The table collects calculated density of states near the Fermi level, change in volume per atom and distance to the site's neighbours for 7 point defects in crystals that contain palladium. The method was HSE06, and the unnamed program.

```
crystal  crystal structure                      defect  DOS within 0.4 eV of the Fermi level (states/eV per atom)  change in volume (%)  mean distance to neighbours (Å)
Pd2Si                P-62m  Li-doped, cell of 27 atoms                                                      0.148                  −0.6                             2.52
In3Pd2               P-3m1                    5.56% Pb                                                      0.239                   1.0                             2.81
CuPd2Sn             P4/mmm                    12.5% Pb                                                      0.320                   0.8                             2.84
Pd3Se4            I4_1/amd  Te-doped, cell of 28 atoms                                                      0.342                   1.3                             2.61
PdTe2            CdI2 type                     8.33% I                                                      0.384                   2.5                             2.86
PdTe             NiAs type                    12.5% Bi                                                      0.446                   8.2                             3.11
Pd                     fcc  Re-doped, cell of 27 atoms                                                      1.080                  −0.3                             2.70
```

As a rule, though not always, the crystals whose distance to the site's neighbours is larger are also those whose change in volume per atom is larger. An exception is CuPd2Sn with 12.5% Pb: its distance to the site's neighbours is larger than that of Te-doped Pd3Se4 (2.84 Å against 2.61 Å), yet its change in volume per atom is smaller (0.8 % against 1.3 %). The change in volume per atom ranges from −0.6 % for Li-doped Pd2Si to 8.2 % for PdTe with 12.5% Bi.